### Calculated electron affinity, band gap and ionisation energy of films with (10-10) faces

For 8 films with (10-10) faces, the table gives the electron affinity, band gap and ionisation energy as calculated with LDA in CP2K. The geometries come from an earlier relaxation with PBE.

```
crystal,crystal structure,film,electron affinity (eV),band gap (eV),ionisation energy (eV)
ZnO(10-10),wurtzite,5.7 Å,4.96,1.337,6.3
MgTe(10-10),wurtzite,12.0 Å,3.92,2.229,6.1
TiSiC2(10-10),P6_3mc,8.4 Å,4.57,0.593,5.2
SiC(10-10),P6_3mc,"10.7 Å, H-capped",2.33,2.612,4.9
Mg2Zn3SnSe3S3(10-10),P31m,18.1 Å,3.73,1.182,4.9
Si(10-10),P6_3/mmc,"6.7 Å, H-capped",3.61,1.070,4.7
PbS(10-10),P6_3mc,3.6 Å,3.88,0.767,4.6
Sc2AlN3(10-10),P-3m1,8.1 Å,3.53,0.724,4.3
```

The ionisation energy and the electron affinity mostly rise together: crystals with a higher ionisation energy usually show a larger electron affinity. Compare SiC(10-10) and PbS(10-10): the first has the higher ionisation energy, 4.9 eV against 4.6 eV, but its electron affinity is smaller, 2.33 eV against 3.88 eV. Of the crystals in the table, ZnO(10-10) has the largest electron affinity, 4.96 eV, and SiC(10-10) the smallest electron affinity, 2.33 eV.